# Crystals that contain oxygen: calculated density, volume per atom and band gap

The following table gives the density, volume per atom and band gap of 9 crystals that contain oxygen, as calculated with optB88-vdW in VASP. The mean atomic mass required no calculation of the crystal and was obtained from the formula alone.

<table>
<tr><th>crystal</th><th>density (g/cm³)</th><th>volume per atom (Å³)</th><th>mean atomic mass (u)</th><th>band gap (eV)</th></tr>
<tr><td>Bi2SO2 (Pnnm)</td><td>8.842</td><td>18.1</td><td>96.40</td><td>0.847</td></tr>
<tr><td>PtSO (P4/nmm)</td><td>10.288</td><td>13.1</td><td>81.05</td><td>0.000</td></tr>
<tr><td>BaSrTi2O6 (Pmm2)</td><td>5.474</td><td>12.6</td><td>41.67</td><td>1.804</td></tr>
<tr><td>MgAs2O6 (C2/m)</td><td>4.004</td><td>12.4</td><td>30.02</td><td>2.088</td></tr>
<tr><td>Sr2MnFeO6 (Fm-3m)</td><td>5.619</td><td>11.3</td><td>38.20</td><td>0.000</td></tr>
<tr><td>GeSnO4 (Cmmm)</td><td>6.401</td><td>11.0</td><td>42.56</td><td>0.729</td></tr>
<tr><td>CoPtO2 (R-3m)</td><td>11.306</td><td>10.5</td><td>71.50</td><td>0.000</td></tr>
<tr><td>YAlO3 (Imma)</td><td>5.299</td><td>10.3</td><td>32.78</td><td>4.410</td></tr>
<tr><td>CoNiO3 (R-3)</td><td>6.192</td><td>8.9</td><td>33.12</td><td>0.000</td></tr>
</table>

A tendency was apparent for the band gap to be smaller in crystals whose density was higher. This did not hold for Bi2SO2 and Sr2MnFeO6. The density of Bi2SO2, 8.842 g/cm³, exceeded that of Sr2MnFeO6, 5.619 g/cm³, but the band gap of Bi2SO2 was larger, at 0.847 eV against 0.000 eV.